The following table covers 16 point defects in crystals that contain nitrogen. The density of states near the Fermi level, change in volume per atom, substitution energy and distance to the site's neighbours given there were calculated in VASP with PBEsol.

\begin{tabular}{lrrrrrr}
\hline
crystal & crystal structure & defect & DOS within 0.4 eV of the Fermi level (states/eV per atom) & change in volume (\%) & substitution energy (eV) & mean distance to neighbours (Å) \\
\hline
Zr2CN & R-3m & Se-doped, cell of 28 atoms & 0.269 & 4.412 & 3.470 & 2.531 \\
ZrTaCN & P4/mmm & Se-doped, cell of 32 atoms & 0.325 & 4.176 & 4.792 & 2.492 \\
Zr2HfCN2 & P-3m1 & Si-doped, cell of 24 atoms & 0.303 & 4.041 & 3.577 & 2.448 \\
ZrTiN2 & P4/mmm & Pb-doped, cell of 32 atoms & 0.367 & 4.020 & 6.774 & 2.423 \\
TaWCN & Pmm2 & Se-doped, cell of 32 atoms & 0.134 & 3.527 & 3.667 & 2.372 \\
ZrTi2CN2 & I4mm & P-doped, cell of 30 atoms & 0.337 & 4.128 & 4.477 & 2.362 \\
ZrHfTi2N4 & I4/mmm & Pb-doped, cell of 32 atoms & 0.390 & 2.888 & 8.658 & 2.305 \\
TiN & I4/mmm & S-doped, −0.75\% biaxial strain in the (001) plane, cell of 32 atoms & 0.395 & 1.726 & 3.485 & 2.280 \\
ZrHfN2 & P-6m2 & Sc-doped, cell of 36 atoms & 0.247 & -0.295 & -0.110 & 2.276 \\
Ti8CN3 & Cmmm & S-doped, cell of 24 atoms & 0.545 & 4.358 & 2.136 & 2.249 \\
ZrN & NiAs type & Nb-doped, cell of 36 atoms & 0.272 & -0.717 & 1.254 & 2.234 \\
Zr2TaC2N & I4/mmm & W-doped, cell of 30 atoms & 0.295 & -1.566 & 2.144 & 2.219 \\
TaMoN & P4/nmm & Nb-doped, cell of 24 atoms & 0.288 & 0.013 & -0.104 & 2.210 \\
HfWN2 & P-6m2 & C-doped, cell of 36 atoms & 0.341 & 0.116 & 0.706 & 2.203 \\
ZrHfTiN3 & P3m1 & V-doped, cell of 24 atoms & 0.370 & -2.106 & 1.840 & 2.196 \\
TaNbN & P3m1 & C-doped, cell of 27 atoms & 0.407 & 0.263 & 0.869 & 2.164 \\
\hline
\end{tabular}

Crystals with a larger distance to the site's neighbours tend, on the whole, to have a larger change in volume per atom as well. An exception can be seen in Se-doped TaWCN, whose distance to the site's neighbours (2.372 Å) is larger than that of S-doped Ti8CN3 (2.249 Å), while its change in volume per atom (3.527 %) is smaller than that of S-doped Ti8CN3 (4.358 %). Likewise, Nb-doped ZrN has a larger distance to the site's neighbours than C-doped TaNbN, at 2.234 Å against 2.164 Å, but a smaller change in volume per atom, at −0.717 % against 0.263 %. Taking separately the 7 crystals that contain carbon, I find a mean distance to the site's neighbours of 2.382 Å, compared with 2.255 Å for the other crystals.

The defects are neutral, and their energies refer to atoms exchanged with the pure elements.